Computed mean nearest-neighbour distances of selected crystals of space group P3m1

The table lists the mean nearest-neighbour distances of 9 crystals of space group P3m1, calculated with PBE+D3(BJ) in VASP. The mean atomic mass is not a result of the calculations but follows directly from the chemical formula.

```
crystal     mean nearest-neighbour distance (Å)  mean atomic mass (u)
K2Al2Se3S                                2.4571                    50
ZrTi2Se3S3                               2.5194                    58
NbSnSeS3                                 2.5588                    64
TiW3Se5S3                                2.4733                    91
Nb2TeSe3                                 2.6254                    92
Mo2TeSe                                  2.5942                   100
Hf2TeSe2S                                2.6547                   112
PtSnTe2SeS                               2.6900                   113
Bi7AsSe4                                 2.9739                   154
```

Among the entries, the largest mean nearest-neighbour distance belongs to Bi7AsSe4, at 2.9739 Å, and the smallest to K2Al2Se3S, at 2.4571 Å. In most cases, the mean nearest-neighbour distance is larger where the mean atomic mass is higher. Comparing TiW3Se5S3 with ZrTi2Se3S3 gives a counterexample. The mean atomic mass of TiW3Se5S3 (91 u) exceeds that of ZrTi2Se3S3 (58 u), while the mean nearest-neighbour distance of TiW3Se5S3 (2.4733 Å) is smaller than that of ZrTi2Se3S3 (2.5194 Å).